### Calculated minimum direct gaps for crystals that contain zirconium

For 7 crystals that contain zirconium, the minimum direct gaps were calculated with HSE06+D3(BJ) using the unnamed plane-wave code, and the results are collected in the table below. Each structure had already been relaxed with PBEsol, and these calculations were performed on the resulting geometries. Of the quantities tabulated, only the mean atomic mass is obtained from the formula rather than calculated.

```
crystal            mean atomic mass (u)  minimum direct gap (eV)
ZrSnO4 (Cmmm)                        46                     3.90
ZrSiO4 (F-43m)                       31                     6.39
ZrHfO4 (P-42_1m)                     56                     5.49
ZrTiO4 (Pmn2_1)                      34                     5.07
ZrHfO4 (P-4m2)                       56                     6.06
ZrHfTi2O8 (Pm)                       41                     4.74
Sr2ZrSnO6 (Fm-3m)                    48                     5.90
```

In terms of minimum direct gap, ZrSiO4 (6.39 eV) and ZrSnO4 (3.90 eV) mark the two ends of the range. Within this set, knowing the minimum direct gap of a crystal says little about its mean atomic mass.